Mean nearest-neighbour distance, density of states near the Fermi level and density of crystals that contain molybdenum

Below are 8 crystals that contain molybdenum. Their mean nearest-neighbour distance, density of states near the Fermi level and density were calculated with BLYP. The program was Quantum ESPRESSO 7.5. The column with the mean atomic mass needs no calculation. The formula determines it.

```
crystal	mean nearest-neighbour distance (Å)	mean atomic mass (u)	DOS within 0.2 eV of the Fermi level (states/eV per atom)	density (g/cm³)
TiMoN2 (P6_3/mmc)	2.18	42.96	0.667	6.9
TiMoN2 (Pmm2)	2.18	42.96	0.095	7.0
MoB2 (P6/mmm)	1.99	39.19	0.549	7.1
NbMoN2 (P6_3/mmc)	2.24	54.22	0.314	8.2
AlRu2Mo (Heusler)	2.68	81.27	1.062	9.1
TaMoN2 (P6_3/mmc)	2.23	76.23	0.291	11.6
WMoN2 (P-6m2)	2.21	76.95	0.616	11.9
W4Mo (C2/m)	2.78	166.26	0.543	16.6
```

As a rule, a higher mean atomic mass goes with a higher density in this table. Compare TiMoN2 (P6_3/mmc) with MoB2. TiMoN2 (P6_3/mmc) has a mean atomic mass of 42.96 u, MoB2 one of 39.19 u. Still, TiMoN2 (P6_3/mmc) has a lower density, with 6.9 g/cm³ against 7.1 g/cm³. No crystal in the table has a density above that of W4Mo, which is 16.6 g/cm³. No crystal has one below that of TiMoN2 (P6_3/mmc), which is 6.9 g/cm³.